We calculate formation energy, band gap and mean nearest-neighbour distance for 14 crystals that contain bromine with MS2, using GPAW, and list them below.

| crystal | formation energy (eV/atom) | band gap (eV) | mean nearest-neighbour distance (Å) |
|---|---|---|---|
| Li3BrCl2 (P-6m2) | −1.8039 | 5.45 | 2.5984 |
| K3BrCl2 (P-6m2) | −2.0041 | 5.05 | 3.1837 |
| Na3LiBr4 (P-43m) | −1.6554 | 4.97 | 2.6572 |
| Cs4IBr3 (Im-3m) | −1.8881 | 4.90 | 3.8235 |
| Na3BrCl2 (P-6m2) | −1.8320 | 4.67 | 2.8475 |
| Cs4I3Br (Im-3m) | −1.7904 | 4.63 | 3.9503 |
| CaMgAsBr (Pmm2) | −1.0976 | 1.46 | 2.6877 |
| AgBr (rock salt) | −0.2863 | 1.02 | 2.8817 |
| Ag3BrCl2 (P-6m2) | −0.3238 | 0.99 | 2.7937 |
| CuBr (wurtzite) | −0.1593 | 0.70 | 2.4413 |
| CuBr (zinc blende) | −0.1603 | 0.66 | 2.4509 |
| CuBr (P6_3/mmc) | −0.1398 | 0.59 | 2.3843 |
| CuAgBr2 (P-4m2) | −0.2106 | 0.57 | 2.5162 |
| CuBr (Pa-3) | −0.1390 | 0.33 | 2.4561 |

Of all entries, CuBr (Pa-3) shows the smallest band gap, 0.33 eV, and Li3BrCl2 the largest band gap, 5.45 eV. Crystals with a higher formation energy tend to have a smaller band gap. Compare Li3BrCl2 with Cs4IBr3: the formation energy of Li3BrCl2 is higher at −1.8039 eV/atom (against −1.8881 eV/atom), but its band gap of 5.45 eV is larger than the 4.90 eV of Cs4IBr3. Another case: Na3LiBr4 shows a higher formation energy than Na3BrCl2 does (−1.6554 eV/atom and −1.8320 eV/atom), and still its band gap, at 4.97 eV, is larger than the 4.67 eV of Na3BrCl2. The band gap follows no single direction through the series Li3BrCl2 5.45 eV, Na3BrCl2 4.67 eV, K3BrCl2 5.05 eV. Splitting the table gives a mean band gap of 0.57 eV for the 5 crystals that contain copper and 3.68 eV for the rest.